The table below lists the volume per atom and minimum direct gap of 6 crystals of space group R-3m that contain iodine, as calculated with PBE+D3(BJ) in CP2K 2026.2.

| crystal | volume per atom (Å³) | minimum direct gap (eV) |
|---|---|---|
| CsIF2 | 27.793 | 2.582 |
| Sr2IN | 26.551 | 1.911 |
| NaIF2 | 22.072 | 2.496 |
| Ca2PI | 28.505 | 1.820 |
| KIF2 | 23.861 | 2.514 |
| RbIF2 | 25.364 | 2.545 |

Of the crystals in the table, Ca2PI had the largest volume per atom, at 28.505 Å³, and NaIF2 the smallest, at 22.072 Å³. Knowing the minimum direct gap of a crystal in this table gave little indication of its volume per atom. The volume per atom increased steadily along the series NaIF2 22.072 Å³, KIF2 23.861 Å³, RbIF2 25.364 Å³, CsIF2 27.793 Å³, in which a single element was replaced by the one below it in the same group.